# Results for sheets that contain tin: layer spacing and electron affinity

Calculated with PBE+D3(BJ) in VASP, the layer spacing and electron affinity of 9 sheets that contain tin are collected in the table below.

| crystal | form | layer spacing (Å) | electron affinity (eV) |
|---|---|---|---|
| HfSnS4 | 3 layers | 5.8279 | 6.28 |
| SnO2 | parallel, O over a deeper O | 4.6392 | 6.01 |
| TiSn2S6 | 2 layers | 5.7520 | 5.85 |
| TiSn4S10 | 2 layers | 5.7705 | 5.82 |
| TiSn2Se2S4 | 2 layers | 5.8846 | 5.78 |
| GeSnS4 | 2 layers | 5.8006 | 5.58 |
| SnS2 | parallel, S over Sn | 5.9449 | 5.38 |
| TiSnSe4 | 2 layers | 5.9884 | 5.37 |
| SnSe2 | turned 180°, Se over Se | 6.9417 | 5.32 |

At 6.9417 Å, the layer spacing of SnSe2 is the largest in the set, and at 4.6392 Å, that of SnO2 is the smallest. Where the electron affinity is larger, the layer spacing is usually smaller.

HfSnS4 and TiSn2S6 run against this tendency: HfSnS4 has the larger electron affinity (6.28 eV against 5.85 eV), yet its layer spacing is larger, 5.8279 Å against 5.7520 Å. The 3 crystals that contain selenium have a mean layer spacing of 6.2716 Å, the others one of 5.6225 Å.